The table covers 7 crystals with the half-Heusler structure that contain tellurium. Its columns give the mean nearest-neighbour distance and transverse speed of sound, as calculated with PBEsol in VASP 6.6.1.

| crystal | mean nearest-neighbour distance (Å) | transverse speed of sound (km/s) |
|---|---|---|
| RbKTe | 3.586 | 1.43 |
| LiAgTe | 2.815 | 1.64 |
| ZrRuTe | 2.705 | 2.76 |
| HfRuTe | 2.692 | 2.42 |
| TiOsTe | 2.643 | 2.46 |
| TiRuTe | 2.625 | 2.66 |
| TiFeTe | 2.514 | 3.21 |

The smallest mean nearest-neighbour distance is found for TiFeTe, with 2.514 Å. The largest is found for RbKTe, with 3.586 Å. The mean nearest-neighbour distance and the transverse speed of sound tend to move in opposite directions. A larger mean nearest-neighbour distance usually goes with a lower transverse speed of sound. The tendency does not hold for ZrRuTe and TiOsTe. The mean nearest-neighbour distance of ZrRuTe is larger: 2.705 Å against 2.643 Å. But its transverse speed of sound is higher: 2.76 km/s against 2.46 km/s.